## A look at band gaps in crystals of space group Pm that contain phosphorus

What follows are the calculated band gaps of 10 crystals of space group Pm that contain phosphorus. The method was PBEsol, and the program was SIESTA. Before these calculations, the structures had already been relaxed with PBE. Unlike the other columns, the mean atomic mass is not a calculated value. It is read off the formula.

\begin{tabular}{lrr}
\hline
crystal & mean atomic mass (u) & band gap (eV) \\
\hline
CsRbP2H4O8 & 25.77 & 4.9 \\
Zr2AsP3S12 & 40.83 & 1.2 \\
ZrAsPS6 & 43.28 & 1.1 \\
SiGe5P8 & 45.64 & 0.0 \\
Zr2As3PS12 & 45.72 & 0.8 \\
FeNiP & 48.50 & 0.0 \\
AlGa5As3P3 & 57.77 & 1.0 \\
Mn3Co4WP4 & 59.02 & 0.0 \\
LuSbPNF2 & 63.28 & 0.0 \\
AlGa3In4As2P6 & 64.44 & 0.2 \\
\hline
\end{tabular}

Look down the table, and a pattern appears. A larger band gap generally goes with a lower mean atomic mass. AlGa5As3P3 and SiGe5P8 break the pattern. The band gap of AlGa5As3P3, 1.0 eV, is larger than the 0.0 eV of SiGe5P8. Even so, its mean atomic mass is higher: 57.77 u against 45.64 u. AlGa3In4As2P6 and FeNiP also go against the trend. AlGa3In4As2P6 has the larger band gap, at 0.2 eV against 0.0 eV. Yet its mean atomic mass of 64.44 u is higher than the 48.50 u of FeNiP.

Computing a crystal's properties does not show that it can be made. Several of these crystals exist only on paper.